Values for density, elastic constant C33 and elastic constant C11 of 12 crystals of four elements come from PET-MAD-S 1.6 calculations run in UPET.

\begin{tabular}{lrrrr}
\hline
crystal & structure & density (g/cm³) & C33 (GPa) & C11 (GPa) \\
\hline
NbW3CN3 & P3m1 & 13.8 & 632 & 478 \\
Hf2Mo2C3N & R3m & 11.1 & 391 & 440 \\
HfVCN & R3m & 10.2 & 436 & 465 \\
ZrHf2Ti2N5 & I4/mmm & 9.2 & 466 & 409 \\
Ti2TaSiC2 & P6\_3mc & 7.4 & 283 & 296 \\
Al5AgWMo & P4/mmm & 7.1 & 249 & 230 \\
Ba2VSbN4 & P4mm & 6.2 & 158 & 167 \\
Si3Ge4Pb2C & R3m & 5.8 & 121 & 75 \\
NbZn2BAs4 & I-4 & 5.4 & 119 & 96 \\
AlGa2InSb4 & R3m & 5.2 & 94 & 84 \\
Al3Ga2As3N2 & R3m & 4.5 & 219 & 148 \\
SrLi4TeC & R3m & 3.4 & 77 & 70 \\
\hline
\end{tabular}

The elastic constant C33 ranges from 77 GPa for SrLi4TeC to 632 GPa for NbW3CN3. Where the elastic constant C33 is higher, the elastic constant C11 is mostly higher as well.

ZrHf2Ti2N5 and Hf2Mo2C3N go against this: ZrHf2Ti2N5 has the higher elastic constant C33 (466 GPa vs 391 GPa), yet its elastic constant C11 is lower (409 GPa vs 440 GPa). Mean elastic constant C33: 384 GPa for the 6 crystals that contain nitrogen, 157 GPa for the others.